Using SevenNet at the SevenNet-l3i5 level, I obtained the maximum zone-centre phonon frequency without LO shift and mean nearest-neighbour distance for 14 crystals of space group P4/mmm that contain oxygen, as tabulated below. The column of mean atomic masses reflects only the composition given by each formula, not the calculations.

```json
[
  {"crystal": "Ca2NiCuO6", "max. phonon at Γ, no LO shift (cm⁻¹)": 552.98, "mean nearest-neighbour distance (Å)": 2.05, "mean atomic mass (u)": 29.8},
  {"crystal": "Sc2SnPbO6", "max. phonon at Γ, no LO shift (cm⁻¹)": 684.86, "mean nearest-neighbour distance (Å)": 2.22, "mean atomic mass (u)": 51.2},
  {"crystal": "LaLu2YO6", "max. phonon at Γ, no LO shift (cm⁻¹)": 751.59, "mean nearest-neighbour distance (Å)": 2.28, "mean atomic mass (u)": 67.4},
  {"crystal": "La2MnFeO6", "max. phonon at Γ, no LO shift (cm⁻¹)": 626.75, "mean nearest-neighbour distance (Å)": 2.13, "mean atomic mass (u)": 48.5},
  {"crystal": "Ba3TaPb2O9", "max. phonon at Γ, no LO shift (cm⁻¹)": 689.85, "mean nearest-neighbour distance (Å)": 2.28, "mean atomic mass (u)": 76.8},
  {"crystal": "Lu2YBiO6", "max. phonon at Γ, no LO shift (cm⁻¹)": 605.54, "mean nearest-neighbour distance (Å)": 2.26, "mean atomic mass (u)": 74.4},
  {"crystal": "LaFeSO2", "max. phonon at Γ, no LO shift (cm⁻¹)": 462.70, "mean nearest-neighbour distance (Å)": 2.24, "mean atomic mass (u)": 51.8},
  {"crystal": "SrCaHf2O6", "max. phonon at Γ, no LO shift (cm⁻¹)": 827.47, "mean nearest-neighbour distance (Å)": 2.23, "mean atomic mass (u)": 58.1},
  {"crystal": "CsLiTa2O6", "max. phonon at Γ, no LO shift (cm⁻¹)": 797.64, "mean nearest-neighbour distance (Å)": 2.19, "mean atomic mass (u)": 59.8},
  {"crystal": "Ba2MnSnO6", "max. phonon at Γ, no LO shift (cm⁻¹)": 592.36, "mean nearest-neighbour distance (Å)": 2.19, "mean atomic mass (u)": 54.4},
  {"crystal": "La2AlFeO6", "max. phonon at Γ, no LO shift (cm⁻¹)": 634.59, "mean nearest-neighbour distance (Å)": 2.07, "mean atomic mass (u)": 45.7},
  {"crystal": "LuYAl2O6", "max. phonon at Γ, no LO shift (cm⁻¹)": 806.45, "mean nearest-neighbour distance (Å)": 2.00, "mean atomic mass (u)": 41.4},
  {"crystal": "La2ScTiO6", "max. phonon at Γ, no LO shift (cm⁻¹)": 662.12, "mean nearest-neighbour distance (Å)": 2.16, "mean atomic mass (u)": 46.7},
  {"crystal": "NbRuPb2O6", "max. phonon at Γ, no LO shift (cm⁻¹)": 692.93, "mean nearest-neighbour distance (Å)": 2.16, "mean atomic mass (u)": 70.4}
]
```

At the upper end of the maximum zone-centre phonon frequency without LO shift values lies SrCaHf2O6 with 827.47 cm⁻¹. At the lower end lies LaFeSO2 with 462.70 cm⁻¹. Sorting the crystals by maximum zone-centre phonon frequency without LO shift reveals no clear pattern in the mean atomic mass. Although the maximum zone-centre phonon frequency without LO shift of Sc2SnPbO6 (684.86 cm⁻¹) is close to that of Ba3TaPb2O9 (689.85 cm⁻¹), their mean atomic masses differ markedly, at 51.2 u and 76.8 u. The 3 crystals that contain iron have a mean maximum zone-centre phonon frequency without LO shift of 574.68 cm⁻¹, against 696.71 cm⁻¹ for the rest.